Calculated elastic constant C13, elastic constant C33, minimum optical phonon frequency and mean nearest-neighbour distance of crystals of space group P4mm

For 14 crystals of space group P4mm, the elastic constant C13, elastic constant C33, minimum optical phonon frequency and mean nearest-neighbour distance were calculated with EAM, using LAMMPS 22 Jul 2025, and the results are collected in the table.

```
crystal       C13 (GPa)  C33 (GPa)  min. optical phonon at Γ (cm⁻¹)  mean nearest-neighbour distance (Å)
Ti7Al4Ag3            68         88                             25.5                                2.872
Ti7Al4Cu3            76         93                             34.1                                2.779
ZrTiCu2             108        145                             42.5                                2.691
Ni3Au5              143        153                             40.9                                2.635
FeNi3Pd2            141        179                             84.7                                2.552
Fe7Co4Ni3           149        183                             61.7                                2.458
Co3NiCu5Pt          129        194                             49.4                                2.522
Fe2Co3Pd3           169        195                            116.4                                2.526
CoNiCuPt            150        196                            104.7                                2.521
Fe5Co4Ni3Pt2        172        225                             51.6                                2.444
FeNi3Pt4            196        226                             90.3                                2.541
Fe5Co6CuPt2         181        241                             50.0                                2.447
Fe2Co2NiPt          183        246                            108.3                                2.441
Fe5Co6NiPt2         184        248                             50.3                                2.443
```

No crystal here exceeds Ti7Al4Ag3 in mean nearest-neighbour distance, which reaches 2.872 Å, and none falls below Fe2Co2NiPt, which comes to 2.441 Å. As a rule, where the mean nearest-neighbour distance is larger, the elastic constant C33 is lower. The mean nearest-neighbour distance of FeNi3Pt4 is larger than that of Fe7Co4Ni3, 2.541 Å compared with 2.458 Å, and still its elastic constant C33 is higher: 226 GPa for FeNi3Pt4, 183 GPa for Fe7Co4Ni3. Fe7Co4Ni3 and Fe5Co6NiPt2 have nearly the same mean nearest-neighbour distance, 2.458 Å and 2.443 Å, but clearly different elastic constant C33: 183 GPa against 248 GPa.